**A table of static permittivity, refractive index and band gap for crystals that contain niobium**

We report the static permittivity, refractive index and band gap of 14 crystals that contain niobium, calculated at the r2SCAN+D3(BJ)-ATM level with the unnamed code.

| crystal | static relative permittivity | long-wavelength refractive index | band gap (eV) |
|---|---|---|---|
| Sr2NbAlO6 (Fm-3m) | 24.85 | 2.06 | 3.51 |
| KNbO3 (R3m) | 37.14 | 2.22 | 2.69 |
| Sr2NbInO6 (Fm-3m) | 103.77 | 2.06 | 4.19 |
| NbCu3Se2S2 (Cmm2) | 7.02 | 2.59 | 1.61 |
| NbCu3S4 (P-43m) | 6.57 | 2.50 | 1.82 |
| CsKNb2O6 (R3m) | 17.66 | 2.16 | 3.17 |
| NbAlO4 (Pbcn) | 70.61 | 2.24 | 3.22 |
| NbCu3Se4 (P-43m) | 7.42 | 2.67 | 1.53 |
| Sr2NbGaO6 (Fm-3m) | 33.05 | 2.09 | 3.83 |
| Sr2ScNbO6 (Fm-3m) | 106.21 | 2.12 | 3.29 |
| RbKNb2O6 (R3m) | 27.73 | 2.20 | 2.84 |
| NaNbO3 (R3m) | 60.39 | 2.18 | 2.83 |
| LiNbO2 (P6_3/mmc) | 14.39 | 2.87 | 1.85 |
| KNaNb2O6 (R3m) | 60.53 | 2.21 | 2.73 |

Crystals with a larger band gap tend to have a lower refractive index. Compared with NaNbO3, NbAlO4 has a larger band gap (3.22 eV versus 2.83 eV) and yet a higher refractive index (2.24 versus 2.18). We find the smallest band gap for NbCu3Se4, 1.53 eV, and the largest for Sr2NbInO6, 4.19 eV. Some of these crystals exist only on paper, and calculations of this type cannot tell whether all of them can be made.